The table lists the change in volume per atom and distance to the site's neighbours of 12 point defects in crystals that contain iodine, calculated with PBEsol in the unnamed plane-wave code.

```
crystal        crystal structure                                             defect  change in volume (%)  mean distance to neighbours (Å)
Cd2As3I                     C2/c                          S-doped, cell of 36 atoms                  −2.3                            2.542
La2Al2I                 P6_3/mmc                                            12.5% S                  −1.4                            3.119
Th2SbIO2                    P4mm                         Te-doped, cell of 24 atoms                  −1.0                            3.410
LaBi2IO4                  P4/mmm                         Sn-doped, cell of 32 atoms                  −0.8                            2.155
Cs2PtIBr3                   Amm2                         Se-doped, cell of 28 atoms                  −0.4                            2.342
NaLiAu2I2Br4                  P1                                           16.7% Se                  −0.4                            2.621
Mg2AsI                      P3m1  25% Te, −0.75% biaxial strain in the (0001) plane                   0.3                            2.767
PtI2                         P-1                         Au-doped, cell of 36 atoms                   0.4                            2.756
Rb2IBrO6                     R3m                                            4.17% N                   0.4                            1.909
Cs3Rb3IBr2Cl3               Cmm2                         Te-doped, cell of 36 atoms                   1.0                            3.908
FePI                      Pmn2_1                         Se-doped, cell of 24 atoms                   2.0                            2.333
BaSrIClF2                     Pm                                             25% Te                   3.2                            3.435
```

Te-doped Cs3Rb3IBr2Cl3 has the largest distance to the site's neighbours in the table (3.908 Å). The smallest distance to the site's neighbours is found for Rb2IBrO6 with 4.17% N (1.909 Å). Here the change in volume per atom and the distance to the site's neighbours do not vary together in any recognizable way.